Formation energy, mean nearest-neighbour distance and density computed for a set of crystals of three elements

The formation energy, mean nearest-neighbour distance and density of 18 crystals of three elements were computed at the LDA level with VASP 6.6.1. The table below collects the results. The mean atomic mass was not a result of the calculations. It followed directly from the formula. Slightly too small volumes, and therefore slightly too high densities, are usual for LDA.

```
crystal    structure  formation energy (eV/atom)  mean nearest-neighbour distance (Å)  mean atomic mass (u)  density (g/cm³)
LaNdO3          P3m1                       -3.69                                2.346                 66.23              7.4
LiTaO3          C2/m                       -2.98                                1.977                 47.18              6.8
YCoO3           R-3c                       -2.70                                1.942                 39.17              6.7
TiVN          P4/nmm                       -1.50                                1.962                 37.61              5.9
BaCa2Sb2       P-3m1                       -1.09                                3.179                 92.20              4.2
V6PN2           P312                       -0.88                                2.000                 40.52              6.0
Nb2Al3Pt    P6_3/mmc                       -0.70                                2.595                 76.97              8.4
NaTlS2          R-3m                       -0.65                                2.728                 72.87              5.7
In4SeS5           C2                       -0.63                                2.544                 69.86              5.3
ScIn3N4           Cm                       -0.63                                2.109                 55.68              6.3
HfTi3Si4        Pmma                       -0.59                                2.610                 54.30              6.2
Al5InP6         C222                       -0.54                                2.369                 36.30              2.9
GaAlAs2          R3m                       -0.39                                2.435                 61.64              4.6
Co7Si2Ge2       P3m1                       -0.33                                2.265                 55.81              8.3
WTeSe          P-6m2                       -0.32                                2.613                130.14              9.9
Co3Pd3Sn2        R3m                       -0.11                                2.503                 91.68             10.9
GaInCo4        P-6m2                        0.11                                2.360                 70.05              9.7
La2ScCr         Pmm2                        0.58                                3.054                 93.69              6.5
```

A larger mean nearest-neighbour distance generally went together with a higher mean atomic mass. One exception was HfTi3Si4: its mean nearest-neighbour distance was larger than that of GaInCo4 (2.610 Å against 2.360 Å), yet its mean atomic mass was lower (54.30 u against 70.05 u). At 3.179 Å, BaCa2Sb2 showed the largest mean nearest-neighbour distance of the table. YCoO3 showed the smallest mean nearest-neighbour distance, at 1.942 Å.